Computed values for crystals that contain magnesium: effective electron mass and volume per atom

Here we turn to 14 crystals that contain magnesium, whose effective electron mass and volume per atom were calculated with PBE+D3(BJ). All calculations were made in VASP, and the table below sets out the results.

```
crystal            electron mass (mₑ)  volume per atom (Å³)
MgIn2Se4 (R-3m)                 0.097                27.044
CaMgCd2Cl8 (P2/m)               0.465                24.868
MgSnO2 (P4mm)                   0.506                17.094
MgTeO (R3)                      0.491                16.816
MgGeO2 (P4mm)                   0.758                14.770
MgSeO (R3)                      0.816                14.624
MgPbO2 (Amm2)                   0.415                14.237
MgHfO3 (P4mm)                   0.401                13.627
MgZnO2 (Pmn2_1)                 0.278                12.489
MgZnO2 (P-4m2)                  0.265                11.975
Mg2ZnSi3N6 (Cm)                 0.270                10.664
MgAl2SiO6 (P-3m1)               0.467                10.164
Mg2ZnO3 (I4/mmm)                0.293                 9.517
MgBe3O4 (I-42m)                 0.474                 7.944
```

If one sorts the table by volume per atom, the effective electron mass shows no clear pattern along the list. Averaged over the 4 crystals that contain zinc, the effective electron mass comes to 0.277 mₑ, compared with 0.489 mₑ for the rest. The largest effective electron mass in the table belongs to MgSeO (0.816 mₑ), the smallest to MgIn2Se4 (0.097 mₑ).